# Crystals of space group I-4: formation energy and transverse speed of sound

We calculated the formation energy and transverse speed of sound of 8 crystals of space group I-4 with PBEsol, using VASP 6.6.1. The table shows the results.

| crystal | formation energy (eV/atom) | transverse speed of sound (km/s) |
|---|---|---|
| InTlTe5 | -0.10 | 1.43 |
| In2CuAgTe4 | -0.22 | 1.69 |
| AlInCu2Te4 | -0.26 | 2.00 |
| ZnGaInTe4 | -0.32 | 1.79 |
| Ga4InP5 | -0.36 | 3.33 |
| Ga2HgS4 | -0.58 | 2.14 |
| ZnCu2SiS4 | -0.60 | 3.02 |
| ZnInCdCuS4 | -0.61 | 2.33 |

The formation energy and the transverse speed of sound tend to move in opposite directions: a higher formation energy usually goes with a lower transverse speed of sound. Compared with ZnInCdCuS4, Ga4InP5 has a higher formation energy (-0.36 eV/atom against -0.61 eV/atom) but a higher transverse speed of sound (3.33 km/s against 2.33 km/s), which runs against the trend.